Table of band gap and volume per atom for crystals of three elements

For 6 crystals of three elements, the band gap and volume per atom were calculated in the unnamed plane-wave code with PBE, and the table collects the results. The mean atomic mass was not a calculated result but followed from the formula.

| crystal | structure | band gap (eV) | mean atomic mass (u) | volume per atom (Å³) |
|---|---|---|---|---|
| Al3InN4 | Pm-3m | 1.88 | 31.47 | 9.83 |
| Ga2C3N6 | R-3c | 1.89 | 23.59 | 11.89 |
| In2CdO4 | spinel | 0.91 | 58.01 | 14.45 |
| Na2ReP2 | I4/mmm | 0.00 | 58.83 | 15.58 |
| LaTaO | P4/mmm | 0.00 | 111.95 | 28.42 |
| Si2Bi2S | P-3m1 | 0.00 | 101.24 | 31.48 |

Although In2CdO4 and Na2ReP2 were nearly equal in mean atomic mass (58.01 u, 58.83 u), the band gap was 0.91 eV for In2CdO4 and 0.00 eV for Na2ReP2. As a tendency, crystals with a higher mean atomic mass showed a smaller band gap.

Calculated with PBE, band gaps are usually somewhat smaller than in measurements.